The table lists the surface energy and mean nearest-neighbour distance of 12 films that contain nickel, as calculated with PET-OMat-S in UPET.

| crystal | crystal structure | film | surface energy (J/m²) | mean nearest-neighbour distance (Å) |
|---|---|---|---|---|
| Ni3Pd(100) | Pmmn | 8.3 Å | 1.69 | 2.508 |
| Ni3Sn2(001) | Pnma | 4.1 Å | 1.09 | 2.502 |
| NiCu2(010) | Immm | 7.0 Å | 1.90 | 2.487 |
| Al3CoNi2(010) | P2_1/m | 4.0 Å | 1.73 | 2.471 |
| FeNi3(100) | I4/mmm | 5.2 Å | 2.47 | 2.466 |
| AlNi2Sb(110) | Pmm2 | 7.2 Å | 0.60 | 2.449 |
| NiCu(11-20) | R-3m | 7.5 Å | 2.15 | 2.423 |
| Ni3Ir(11-20) | R-3m | 6.5 Å | 2.36 | 2.421 |
| Co2Ni(110) | I4/mmm | 3.4 Å | 2.46 | 2.365 |
| Ga2NiSe4(101) | I-42m | 4.9 Å | 0.37 | 2.348 |
| Ni3Si(311) | Cu3Au type | 6.3 Å | 2.24 | 2.281 |
| Ni2P(10-10) | P-62m | 10.1 Å | 1.28 | 2.220 |

The surface energy ranges from 0.37 J/m² for Ga2NiSe4(101) to 2.47 J/m² for FeNi3(100). The mean nearest-neighbour distance and the surface energy vary largely independently of each other in the table.